We calculated the volume per atom and minimum direct gap of 16 crystals of space group R3. The method was PBEsol, and the runs were done in SIESTA 5.4.2. The mean atomic mass needs no calculation of this kind. You can read it off the formula.

```
crystal	mean atomic mass (u)	volume per atom (Å³)	minimum direct gap (eV)
NaLiNb2S6	40.81	20.09	0.770
K2BiSbO6	50.49	16.54	1.556
Na2Nb2S3O3	37.60	16.30	1.062
Na2Ta2S3O3	55.21	16.06	1.145
Cd2WGeO6	57.73	13.45	1.530
LiHf2BiO6	66.89	12.85	2.901
Sc3BiO6	43.98	12.56	2.868
Y3AlO6	38.97	12.50	4.667
Sc3InO6	34.57	11.91	3.760
Sc2GaInO6	37.04	11.46	3.229
Sc2AlInO6	32.77	11.03	3.337
Li2ZrMoO6	29.70	10.73	2.581
Li2TiMoO6	25.37	10.03	2.544
ScAl2GaO6	26.46	9.67	4.270
YAl3O6	26.58	9.65	4.998
ScAl3O6	22.19	9.27	5.263
```

Put the mean atomic mass next to the volume per atom. Where the mean atomic mass is higher, the volume per atom is mostly larger as well. LiHf2BiO6 and NaLiNb2S6 break the pattern. The mean atomic mass of LiHf2BiO6 is higher: 66.89 u against 40.81 u. But its volume per atom is smaller: 12.85 Å³ against 20.09 Å³.

One more exception involves Sc3BiO6 and Na2Nb2S3O3. On mean atomic mass, Sc3BiO6 is ahead with the higher value: 43.98 u against 37.60 u. On volume per atom, though, Sc3BiO6 comes out smaller: 12.56 Å³ against 16.30 Å³. In the table, NaLiNb2S6 has the largest volume per atom. That value is 20.09 Å³. At the other end sits ScAl3O6, with 9.27 Å³. 3 of the crystals contain sodium. Their average volume per atom comes to 17.48 Å³. The other crystals average 11.67 Å³.